# Zirconium vacancies in crystals that contain nitrogen: outward shift of the neighbours, defect formation energy and maximum shift of a host atom

We report calculated outward shift of the neighbours, defect formation energy and maximum shift of a host atom for 12 zirconium vacancies in crystals that contain nitrogen. Calculations used MACE-MPA-0 in MACE 0.3.16.

```
crystal    crystal structure                                              defect  mean outward shift of neighbours (Å)  defect formation energy (eV)  max. shift of a host atom (Å)
Zr3N4                  I-43d                        Zr vacancy, cell of 27 atoms                                  0.44                          4.42                            0.6
Zr4CrN5                 Immm          Zr vacancy (site 2 of 2), cell of 29 atoms                                  0.07                          3.24                            0.2
Zr2Ti3N5                C2/m                        Zr vacancy, cell of 29 atoms                                  0.02                          2.82                            0.2
Zr2CN                  P-3m1          Zr vacancy (next to 6 C), cell of 35 atoms                                  0.12                          7.45                            0.1
ScZr2CN2                P3m1  Zr vacancy (next to 3 C and 3 N), cell of 23 atoms                                  0.10                          6.07                            0.1
ZrHfCN                   R3m                        Zr vacancy, cell of 27 atoms                                  0.10                          4.98                            0.1
ZrTi3N4                Pm-3m                        Zr vacancy, cell of 31 atoms                                 -0.03                          3.44                            0.1
Zr3HfN4                Pm-3m                        Zr vacancy, cell of 31 atoms                                  0.03                          2.69                            0.1
Zr3Hf3CN5               P2/m          Zr vacancy (next to 6 N), cell of 23 atoms                                  0.07                          2.81                            0.1
ZrTiN2                 P-6m2                        Zr vacancy, cell of 35 atoms                                  0.06                          3.32                            0.1
ZrHf3CN3                Pmm2                        Zr vacancy, cell of 31 atoms                                  0.04                          3.58                            0.1
ZrTaNb2N4              P-6m2                        Zr vacancy, cell of 31 atoms                                  0.02                          2.14                            0.0
```

In most cases the defect formation energy is higher where the outward shift of the neighbours is larger. The Zr vacancy in Zr3Hf3CN5 deviates from this trend: its outward shift of the neighbours (0.07 Å) exceeds that of the Zr vacancy in ZrTi3N4 (-0.03 Å), yet its defect formation energy (2.81 eV) is lower than that of the Zr vacancy in ZrTi3N4 (3.44 eV). Defects are treated in the neutral charge state. Formation energies are given relative to the pure elements as reservoirs.